The table lists maximum zone-centre phonon frequency without LO shift, lattice parameter c and density for 9 crystals with the rutile structure. We compute all values with r2SCAN in VASP.

```
crystal  max. phonon at Γ, no LO shift (cm⁻¹)  c (Å)  density (g/cm³)
IrO2                                   753.05   3.18            11.53
GeO2                                   852.64   2.88             6.20
SnBr2                                  146.21   4.41             4.22
CaBr2                                  208.69   4.37             3.27
TeO2                                   533.93   3.40             6.13
PdF2                                   423.45   3.57             5.93
PbBr2                                  150.09   4.57             5.26
SrBr2                                  145.92   4.67             3.48
TiS2                                   403.83   3.43             3.16
```

The density and the maximum zone-centre phonon frequency without LO shift tend to rise together here: a higher density usually comes with a higher maximum zone-centre phonon frequency without LO shift. Not every pair follows the pattern. For SnBr2 and TiS2, the densities are 4.22 g/cm³ and 3.16 g/cm³, so SnBr2 has the higher density, yet the maximum zone-centre phonon frequencies without LO shift are 146.21 cm⁻¹ and 403.83 cm⁻¹, and the maximum zone-centre phonon frequency without LO shift of SnBr2 is the lower one. A close match in density (6.20 g/cm³ for GeO2, 6.13 g/cm³ for TeO2) goes with a clear difference in maximum zone-centre phonon frequency without LO shift (852.64 cm⁻¹ against 533.93 cm⁻¹).